For 12 crystals of space group Pmma, we calculated the formation energy, lattice parameter a and density. The calculations used TM and were carried out in VASP. The mean atomic mass needs no simulation. Each formula determines it.

| crystal | formation energy (eV/atom) | mean atomic mass (u) | a (Å) | density (g/cm³) |
|---|---|---|---|---|
| TiAl | -0.3794 | 37.42 | 4.594 | 3.92 |
| TiNi | -0.3524 | 53.28 | 4.197 | 6.72 |
| ZrTaN2 | -1.4593 | 75.05 | 5.526 | 11.09 |
| TaNbN2 | -1.2279 | 75.47 | 5.580 | 11.82 |
| NbNi | -0.1388 | 75.80 | 4.356 | 9.04 |
| TaMoN2 | -0.7369 | 76.23 | 5.535 | 12.25 |
| TiIn | -0.1933 | 81.34 | 4.875 | 7.19 |
| TaNbCo4 | -0.1792 | 84.93 | 4.710 | 11.45 |
| VPt | -0.5498 | 123.01 | 4.376 | 14.67 |
| NbPt | -0.6366 | 143.99 | 4.607 | 14.94 |
| TaPt | -0.6019 | 188.01 | 4.623 | 19.48 |
| PtW | -0.2247 | 189.46 | 4.482 | 20.76 |

Crystals with a higher density tend to have a higher mean atomic mass as well. TaNbN2 and TiIn go against this tendency. TaNbN2 has the higher density, 11.82 g/cm³ against 7.19 g/cm³. Yet its mean atomic mass is lower, 75.47 u against 81.34 u. Heavier atoms alone do not make a crystal dense. In TiIn, each atom claims 18.8 Å³, against 10.6 Å³ in TaNbN2. That extra space leaves TiIn with the lower density. Density is mean atomic mass over volume per atom, and here the volume wins. The tendency also breaks down for TaMoN2 and TaNbCo4. With 12.25 g/cm³, TaMoN2 has a higher density than TaNbCo4, which has 11.45 g/cm³. Even so, the mean atomic mass of TaMoN2 is lower, at 76.23 u versus 84.93 u. Why is TaNbCo4 less dense than TaMoN2 despite its heavier atoms? The answer lies in volume. An atom of TaNbCo4 takes up 12.3 Å³ on average. An atom of TaMoN2 takes up 10.3 Å³, and that difference outweighs the mass. The density spans a range from 3.92 g/cm³ for TiAl to 20.76 g/cm³ for PtW. The series VPt 14.67 g/cm³, NbPt 14.94 g/cm³, TaPt 19.48 g/cm³ swaps one element for the next one down its group. Each swap raises the density.